Table of mean nearest-neighbour distance and minimum direct gap for crystals of space group Imm2 that contain nitrogen

Listed below are the mean nearest-neighbour distance and minimum direct gap of 12 crystals of space group Imm2 that contain nitrogen. All values were obtained from r2SCAN calculations in VASP.

```
crystal     mean nearest-neighbour distance (Å)  minimum direct gap (eV)
YScInN3                                  2.3028                     1.98
Si3Ge3N8                                 1.8532                     2.69
Sb3N5                                    2.0165                     0.65
Hf3Si3N8                                 1.8660                     2.54
YGaInN3                                  2.2120                     1.17
Al3As2N                                  2.0968                     0.31
Ga3AsPN                                  2.2140                     0.18
GaIn2N3                                  2.0243                     0.35
YSc2AlInN5                               2.2035                     1.37
GaB2N3                                   1.6228                     3.69
As3N5                                    1.8115                     2.09
KNO2                                     1.6412                     2.99
```

The largest minimum direct gap in the table is found for GaB2N3, with 3.69 eV. The smallest minimum direct gap is that of Ga3AsPN, with 0.18 eV. A larger minimum direct gap is mostly accompanied by a smaller mean nearest-neighbour distance in this table. An exception is YScInN3: its minimum direct gap is larger than that of Al3As2N (1.98 eV against 0.31 eV), yet its mean nearest-neighbour distance is larger (2.3028 Å against 2.0968 Å). For the 3 crystals that contain arsenic, the mean minimum direct gap is 0.86 eV. For the remaining crystals it is 1.94 eV. The calculations give no information on the synthesizability of all of these crystals. Several exist only as computed structures.